## Table of band gap and ionisation energy for films that contain indium

In the table, 8 films that contain indium are listed together with their band gap and ionisation energy, obtained from PBE calculations performed in VASP 6.6.1. The geometries were taken from an earlier relaxation with r2SCAN.

| crystal | crystal structure | film | band gap (eV) | ionisation energy (eV) |
|---|---|---|---|---|
| Cs2NaInCl6(110) | Fm-3m | 14.8 Å | 2.9 | 6.83 |
| InI(001) | Cmcm | 9.3 Å | 1.8 | 5.23 |
| InN(110) | zinc blende | 7.1 Å | 0.6 | 5.21 |
| InAs(110) | zinc blende | 8.6 Å | 0.8 | 4.89 |
| ScAlIn2N4(010) | Cm | 8.5 Å | 1.2 | 4.79 |
| AlGaIn3Sb5(11-20) | R3m | 6.8 Å | 0.2 | 4.68 |
| In3SbAsP(100) | Imm2 | 10.9 Å | 0.5 | 4.63 |
| Ga3In3Sb2As4(010) | Cm | 19.2 Å | 0.3 | 4.51 |

The ionisation energies range from 4.51 eV for Ga3In3Sb2As4(010) to 6.83 eV for Cs2NaInCl6(110). In general, the ionisation energy is higher where the band gap is larger. A counterexample is ScAlIn2N4(010), whose band gap (1.2 eV) is larger than that of InN(110) (0.6 eV) but whose ionisation energy (4.79 eV) is lower than the value for InN(110) (5.21 eV). Separating the 3 crystals that contain antimony from the others gives mean ionisation energies of 4.61 eV and 5.39 eV, respectively.